**Calculated values of elastic constant C33, Debye temperature and elastic constant C13, crystals of space group P4/mmm that contain molybdenum**

Values of elastic constant C33, Debye temperature and elastic constant C13 were calculated for 13 crystals of space group P4/mmm that contain molybdenum using EAM in LAMMPS and are tabulated here. No calculation is needed for the mean atomic mass, which is fixed by the formula.

| crystal | C33 (GPa) | elastic Debye temperature (K) | mean atomic mass (u) | C13 (GPa) |
|---|---|---|---|---|
| TaW2Mo | 408.53 | 359 | 161.15 | 188 |
| FePt2Mo | 209.20 | 244 | 135.49 | 182 |
| TaCo6Mo | 202.73 | 330 | 78.81 | 175 |
| Ta3WMo2 | 325.74 | 321 | 153.10 | 175 |
| TaMo2 | 364.91 | 369 | 124.28 | 172 |
| Ta3Mo | 273.50 | 287 | 159.70 | 167 |
| Ta5Mo3 | 304.82 | 306 | 149.07 | 166 |
| Ta5CoMo4 | 282.75 | 315 | 134.75 | 163 |
| TiTaMo6 | 370.35 | 420 | 100.56 | 163 |
| TiTa4Mo5 | 301.88 | 343 | 125.14 | 163 |
| TiMo3 | 332.13 | 455 | 83.93 | 152 |
| CoMo3 | 347.72 | 431 | 86.70 | 140 |
| TiFe2Mo | 222.29 | 435 | 63.88 | 131 |

The largest and smallest values of Debye temperature are found for TiMo3 (455 K) and FePt2Mo (244 K) respectively. There is an inverse tendency: where the Debye temperature is higher, the mean atomic mass is usually lower. One exception is TaW2Mo compared with FePt2Mo. Its Debye temperature of 359 K exceeds the 244 K of FePt2Mo, while its mean atomic mass of 161.15 u is higher than the 135.49 u of FePt2Mo.